Crystals that contain cobalt compared by maximum zone-centre phonon frequency without LO shift, elastic constant C13, elastic constant C12 and elastic constant C33

Values: maximum zone-centre phonon frequency without LO shift, elastic constant C13, elastic constant C12 and elastic constant C33 of 8 crystals that contain cobalt, obtained from SevenNet-l3i5 calculations run in SevenNet 0.13.0.

| crystal | structure | max. phonon at Γ, no LO shift (cm⁻¹) | C13 (GPa) | C12 (GPa) | C33 (GPa) |
|---|---|---|---|---|---|
| FeCoNi6 | R-3m | 264.87 | 90.93 | 147 | 421.3 |
| TiCo6SiGe5 | P6mm | 343.78 | 117.34 | 126 | 368.7 |
| Ga2Fe3Co3 | R-3m | 262.22 | 101.38 | 134 | 308.1 |
| FeCoNi3Pt3 | P-4m2 | 275.07 | 230.64 | 227 | 300.2 |
| CoNiCuIr | P3m1 | 382.11 | 136.51 | 192 | 248.8 |
| Co2Ni2Pt | R3m | 373.21 | 76.43 | 147 | 233.3 |
| Mn3Co2Ni | P4/mmm | 227.17 | 48.95 | 50 | 129.2 |
| Ba2CoNiSe4 | P4mm | 226.56 | 24.11 | 50 | 76.2 |

The maximum zone-centre phonon frequency without LO shift is highest for CoNiCuIr, at 382.11 cm⁻¹, and lowest for Ba2CoNiSe4, at 226.56 cm⁻¹. In most pairs of crystals, the one with the higher elastic constant C12 also has the higher maximum zone-centre phonon frequency without LO shift. The trend fails for FeCoNi6 against TiCo6SiGe5. With the higher elastic constant C12 (147 GPa against 126 GPa), FeCoNi6 has the lower maximum zone-centre phonon frequency without LO shift (264.87 cm⁻¹ against 343.78 cm⁻¹).